# Point defects in crystals that contain oxygen: maximum gap near the Fermi level, change in volume per atom and maximum atomic spin moment

This table reports calculated maximum gap near the Fermi level, change in volume per atom and maximum atomic spin moment for 7 point defects in crystals that contain oxygen. The calculations were made with PBEsol in the unnamed code.

| crystal | crystal structure | defect | max. gap near the Fermi level (eV) | change in volume (%) | max. spin moment of an atom (μB) |
|---|---|---|---|---|---|
| ZnAg2SiO4 | Pc | Cu-doped, cell of 32 atoms | 0.285 | -0.489 | 0.5 |
| ZnO | wurtzite | 6.25% N | 0.574 | -0.122 | 0.3 |
| Ga4SiSnO10 | Amm2 | 5% N | 1.190 | 1.274 | 0.5 |
| GdTaO4 | C2/c | 6.25% F | 3.584 | 1.528 | 6.8 |
| SiO2 | P3_221 | 4.17% Li | 4.953 | 1.695 | 0.5 |
| LaAlO3 | R-3c | Ru-doped, cell of 40 atoms | 2.057 | 1.839 | 0.6 |
| SrBiClO2 | Cmcm | 25% Se | 2.706 | 2.656 | 0.4 |

The table shows a general trend of larger changes in volume per atom in crystals with larger maximum gaps near the Fermi level. GdTaO4 with 6.25% F does not fit this tendency: its maximum gap near the Fermi level is larger than that of Ru-doped LaAlO3 (3.584 eV against 2.057 eV), yet its change in volume per atom is smaller (1.528 % against 1.839 %).